The values in the following table, the transverse speed of sound, shear modulus and mean nearest-neighbour distance of 9 crystals of space group Cmmm, were obtained from SevenNet-0 calculations in SevenNet.

| crystal | transverse speed of sound (km/s) | shear modulus (GPa) | mean nearest-neighbour distance (Å) |
|---|---|---|---|
| Nb3VO8 | 3.290 | 56.42 | 2.0278 |
| LuNbO4 | 3.222 | 72.58 | 2.0422 |
| ThWB4 | 2.551 | 72.22 | 2.0588 |
| HfSnO4 | 3.283 | 85.13 | 2.0923 |
| Co3PtSi8 | 1.286 | 9.97 | 2.3143 |
| CoCu3 | 2.260 | 45.44 | 2.4811 |
| CrWSi4 | 3.181 | 75.91 | 2.5489 |
| YRu2ReSi2 | 2.335 | 49.01 | 2.5696 |
| BaSrAl8 | 2.107 | 14.05 | 2.8385 |

Among these crystals, Co3PtSi8 has the lowest shear modulus, 9.97 GPa, and HfSnO4 the highest, 85.13 GPa. The shear modulus and the transverse speed of sound largely go together: a higher shear modulus usually comes with a higher transverse speed of sound. One exception is CrWSi4, which has a higher shear modulus than Nb3VO8 (75.91 GPa against 56.42 GPa) but a lower transverse speed of sound (3.181 km/s against 3.290 km/s). If we separate the 3 crystals that contain oxygen from the rest, their mean shear modulus is 71.38 GPa, compared with 44.43 GPa for the rest.